Calculated change in volume per atom, distance to the site's neighbours and maximum gap near the Fermi level for point defects in crystals that contain nitrogen

The change in volume per atom, distance to the site's neighbours and maximum gap near the Fermi level of 13 point defects in crystals that contain nitrogen are given in the table. All of them were obtained from calculations with PBEsol in the unnamed plane-wave code.

| crystal | crystal structure | defect | change in volume (%) | mean distance to neighbours (Å) | max. gap near the Fermi level (eV) |
|---|---|---|---|---|---|
| Ta3N5 | Cmcm | 8.33% Sn | 1.12 | 2.1597 | 1.4 |
| GaN | wurtzite | Al-doped, cell of 48 atoms | −0.33 | 1.8995 | 2.0 |
| Si3N4 | P6_3/m | 16.7% Nb | 7.87 | 1.9703 | 1.5 |
| Ga3AlN4 | P3m1 | Zn-doped, +3% biaxial strain in the (0001) plane, cell of 32 atoms | 0.37 | 2.0388 | 1.8 |
| CdCN2 | R-3m | Al-doped, cell of 32 atoms | −3.01 | 2.0410 | 1.7 |
| AlIn3N4 | P-43m | Ge-doped, cell of 32 atoms | 0.87 | 1.9041 | 0.3 |
| ScAl2N3 | P6_3mc | 16.7% C | 3.03 | 2.0917 | 1.5 |
| CuPN2 | I-42d | 25% Ge | 26.01 | 2.3329 | 0.6 |
| Mg2InSbN4 | Pmn2_1 | Ag-doped, cell of 64 atoms | 0.63 | 2.2323 | 0.4 |
| YN | rock salt | 12.5% Sr | 2.67 | 2.5328 | 0.2 |
| YAl2InN4 | P-42m | 12.5% C | 1.44 | 2.1149 | 0.7 |
| Ge3N4 | P6_3/m | 8.33% Ag | 1.05 | 2.0668 | 1.1 |
| SiN2 | Pa-3 | B-doped, cell of 48 atoms | −1.04 | 1.8505 | 4.8 |

As a rough guide, the crystals whose distance to the site's neighbours is larger are mostly the ones whose maximum gap near the Fermi level is smaller. An example that does not fit is Ta3N5 with 8.33% Sn, whose distance to the site's neighbours of 2.1597 Å is larger than the 1.9041 Å of Ge-doped AlIn3N4, while its maximum gap near the Fermi level, at 1.4 eV, is larger than the 0.3 eV of Ge-doped AlIn3N4.